**Point defects in crystals that contain tantalum: maximum gap near the Fermi level and maximum atomic spin moment**

Calculated with PBE in CP2K 2026.2, the maximum gap near the Fermi level and maximum atomic spin moment of 15 point defects in crystals that contain tantalum are collected in the table below.

```
crystal	crystal structure	defect	max. gap near the Fermi level (eV)	max. spin moment of an atom (μB)
NaLiTaNbO6	R3	Co-doped, cell of 40 atoms	1.292	2.18
LiTaO3	Cmcm	Li vacancy, cell of 29 atoms	3.710	0.19
LaTi2TaO8	I-4m2	Ga-doped, cell of 36 atoms	2.705	0.11
Ta3VO10	Amm2	O vacancy (site 5 of 6), cell of 27 atoms	1.949	1.05
TaInO4	Cmmm	Si-doped, +2% biaxial strain in the (100) plane, cell of 24 atoms	2.050	0.51
TaNbO5	Cm	Mo-doped, cell of 28 atoms	1.368	0.91
YTaO4	P2/c	Ti-doped, cell of 24 atoms	3.582	0.17
Li2TaNbO6	Amm2	W-doped, cell of 40 atoms	2.750	0.78
KLiTa2O6	Pmm2	Ta vacancy, cell of 29 atoms	1.831	0.53
Y2TaNbO8	C2	Nb interstitial, cell of 25 atoms	2.147	0.45
LaYTa2O8	P2	N-doped, cell of 24 atoms	2.289	0.85
Ta3SbO10	Pm	5% N	1.010	1.03
NaLiTa2O6	R3	Li vacancy, cell of 39 atoms	3.093	0.09
LaTaO4	Cmc2_1	12.5% N	2.019	0.84
TaNbB2O8	I-4m2	Ta-on-B antisite (site 2 of 2), cell of 48 atoms	2.771	0.70
```

At 3.710 eV, the maximum gap near the Fermi level of the Li vacancy in LiTaO3 is the largest in the set. That of Ta3SbO10 with 5% N, 1.010 eV, is the smallest. Where the maximum atomic spin moment is larger, the maximum gap near the Fermi level is usually smaller. The tendency does not hold for N-doped LaYTa2O8 and the Ta vacancy in KLiTa2O6. Of the two, N-doped LaYTa2O8 has the larger maximum atomic spin moment (0.85 μB against 0.53 μB), while its maximum gap near the Fermi level is larger: 2.289 eV against 1.831 eV. A further case runs counter to this pattern. Of the two, W-doped Li2TaNbO6 has the larger maximum atomic spin moment (0.78 μB, against 0.51 μB for Si-doped TaInO4), and still its maximum gap near the Fermi level is larger, with 2.750 eV compared with 2.050 eV.